# Comparison of nitrogen-doped crystals that contain oxygen by distance to the site's neighbours, maximum atomic spin moment and gap between filled and empty levels

All values below come from PBEsol calculations in GPAW and give the distance to the site's neighbours, maximum atomic spin moment and gap between filled and empty levels of 11 nitrogen-doped crystals that contain oxygen.

```
crystal    crystal structure                            defect  mean distance to neighbours (Å)  max. spin moment of an atom (μB)  gap between filled and empty levels (eV)
Zn4SiGeO8               P3m1         N-doped, cell of 28 atoms                             1.72                              0.18                                       0.0
MgZn4O5                   Cm         N-doped, cell of 30 atoms                             1.93                              0.15                                       0.0
W3MoO12                   P4         N-doped, cell of 32 atoms                             1.79                              0.22                                       0.0
CdH2O2                     –  N-doped, sheet, cell of 35 atoms                             1.03                              0.21                                       0.0
ScAlCu2O4              P-3m1         N-doped, cell of 32 atoms                             1.77                              0.17                                       0.0
ZrO2                P4_2/nmc         N-doped, cell of 24 atoms                             2.08                              0.23                                       0.2
Zn2Sn3O8              P6_3mc         N-doped, cell of 26 atoms                             2.08                              0.25                                       0.2
Ge3SnO8                 Cmmm         N-doped, cell of 24 atoms                             1.96                              0.29                                       0.6
GeO2                  rutile         N-doped, cell of 24 atoms                             1.92                              0.30                                       0.6
SiO2                      P1         N-doped, cell of 24 atoms                             1.71                              0.28                                       0.9
SiGeO4                  P2_1         N-doped, cell of 24 atoms                             1.78                              0.30                                       1.0
```

Sorting by gap between filled and empty levels roughly sorts by maximum atomic spin moment too: the larger the gap between filled and empty levels, the larger the maximum atomic spin moment, on the whole. Not every pair follows the rule. The gap between filled and empty levels of N-doped SiO2 is larger than that of N-doped GeO2, 0.9 eV against 0.6 eV, yet its maximum atomic spin moment, 0.28 μB, is smaller than that of N-doped GeO2, 0.30 μB. The 3 crystals that contain zinc have a mean maximum atomic spin moment of 0.19 μB, the rest 0.25 μB.